### Distance to the site's neighbours and change in volume per atom of point defects in crystals that contain nickel

The table below lists the distance to the site's neighbours and change in volume per atom of 6 point defects in crystals that contain nickel, calculated with MEAM in LAMMPS.

```
crystal    crystal structure                                         defect  mean distance to neighbours (Å)  change in volume (%)
AlNi               CsCl type                     Ti-doped, cell of 32 atoms                             2.68                  3.36
Ni                       fcc                                       6.25% Mn                             2.51                  0.89
Fe2Co3Ni3               Pmmm                                       16.7% Mn                             2.53                  0.57
Fe2Ni                 I4/mmm  10% Cr, −2% biaxial strain in the (001) plane                             2.52                  0.19
Fe2CoNi2                  Cm                                       7.14% Mn                             2.53                  0.05
Fe3Ni2                P4/mmm                                         25% Co                             2.55                 -0.23
```

The change in volume per atom and the distance to the site's neighbours vary largely independently of each other across the table. The change in volume per atom ranges from -0.23 % for Fe3Ni2 with 25% Co up to 3.36 % for Ti-doped AlNi.